### Mean nearest-neighbour distance and band gap in a set of crystals that contain phosphorus

For 9 crystals that contain phosphorus, the mean nearest-neighbour distance and band gap were calculated with PBEsol using VASP 6.6.1, and the results are collected in the table below. The mean atomic mass listed here requires no calculation beyond averaging the atomic masses in the formula. Calculated band gaps from PBEsol generally fall short of measured ones.

| crystal | structure | mean atomic mass (u) | mean nearest-neighbour distance (Å) | band gap (eV) |
|---|---|---|---|---|
| In4SbAs2P | Pm | 95.2 | 2.621 | 0.00 |
| Ga2B2Sb3P | R3m | 69.7 | 2.256 | 0.00 |
| LiCdP | half-Heusler | 50.1 | 2.617 | 0.65 |
| Na6BiP | P-6m2 | 47.2 | 2.946 | 0.00 |
| MgGeP2 | I-42d | 39.7 | 2.380 | 1.29 |
| GaAlP2 | Ima2 | 39.7 | 2.361 | 1.46 |
| Ga3As2PO12 | C2 | 32.3 | 1.681 | 3.37 |
| B8PN7 | Pm | 13.5 | 1.581 | 0.27 |
| NaPH4O5 | P2_1/m | 12.5 | 1.276 | 5.41 |

As a rule, though not without exceptions, the crystals with a larger band gap are those with a lower mean atomic mass. GaAlP2 and B8PN7 illustrate an exception: the band gap of GaAlP2 (1.46 eV) is larger than that of B8PN7 (0.27 eV), but the mean atomic mass of GaAlP2 (39.7 u) is higher than that of B8PN7 (13.5 u).